**Calculated outward shift of the neighbours, defect formation energy and maximum shift of a host atom for point defects in crystals that contain nitrogen**

The table below lists the outward shift of the neighbours, defect formation energy and maximum shift of a host atom of 10 point defects in crystals that contain nitrogen, calculated with PBEsol in VASP.

```
crystal     crystal structure                                                                         defect  mean outward shift of neighbours (Å)  defect formation energy (eV)  max. shift of a host atom (Å)
Si2GeN4                  Imma                                            Si-on-Ge antisite, cell of 28 atoms                                 −0.06                          −2.7                            0.1
GaBN2                    P3m1                                             B-on-Ga antisite, cell of 36 atoms                                 −0.22                          −1.8                            0.2
AlGa3As2N2               Cmm2                                             N-on-As antisite, cell of 32 atoms                                 −0.36                          −1.0                            0.4
ZrHfTiN3                 P3m1  Zr-on-Ti antisite, +1.5% biaxial strain in the (0001) plane, cell of 24 atoms                                  0.05                          −0.1                            0.1
ZrTiN2                   R-3m                                                   Ti vacancy, cell of 27 atoms                                  0.11                           3.5                            0.1
ZrHf4CN4                  R3m                                      N vacancy (site 1 of 4), cell of 29 atoms                                  0.06                           3.5                            0.1
Zr3HfTi2N6              P-3m1                                                   Ti vacancy, cell of 47 atoms                                  0.10                           3.9                            0.1
Al2InN3                  P3m1                                     In vacancy (site 2 of 2), cell of 35 atoms                                  0.03                           5.3                            0.2
Al6PN5                   P3m1                                     Al vacancy (site 1 of 6), cell of 35 atoms                                  0.39                           5.9                            0.5
Al3In5N8                   Cm                                     In vacancy (site 3 of 5), cell of 31 atoms                                  0.12                           6.3                            0.2
```

Crystals with a larger outward shift of the neighbours tend to have a higher defect formation energy as well, though the trend is not strict. Among the crystals that break the pattern are the Ti vacancy in ZrTiN2 and the In vacancy in Al2InN3, where a larger outward shift of the neighbours for the Ti vacancy in ZrTiN2 (0.11 Å against 0.03 Å) goes with a lower defect formation energy (3.5 eV against 5.3 eV). The Si-on-Ge antisite in Si2GeN4 and the N-on-As antisite in AlGa3As2N2 likewise run against the tendency, since the Si-on-Ge antisite in Si2GeN4 combines the larger outward shift of the neighbours of the two, −0.06 Å versus −0.36 Å, with a defect formation energy of −2.7 eV that is lower than the −1.0 eV found for the N-on-As antisite in AlGa3As2N2.

The energies listed are for neutral defects, with atoms exchanged against the pure elements.